This table covers elastic constant C12 and effective electron mass for 6 crystals that contain arsenic. The numbers come from calculations. They were run in GPAW with WC.

| crystal | structure | C12 (GPa) | electron mass (mₑ) |
|---|---|---|---|
| ScPdAs | half-Heusler | 103 | 0.582 |
| ZrCoAs | half-Heusler | 102 | 2.338 |
| Al3AsP2 | P3m1 | 53 | 0.317 |
| Al3As2P | P3m1 | 50 | 0.315 |
| Ga5As4P | I-4 | 45 | 0.035 |
| Al2SbAs | P-4m2 | 27 | 0.130 |

A higher elastic constant C12 mostly goes with a larger effective electron mass. The link is not strict. ScPdAs and ZrCoAs break this trend. ScPdAs has the higher elastic constant C12 of the two, 103 GPa against 102 GPa. Yet its effective electron mass is smaller: 0.582 mₑ against 2.338 mₑ. Averages help here. The 3 crystals that contain aluminium reach a mean elastic constant C12 of 43 GPa. The rest give a mean of 83 GPa.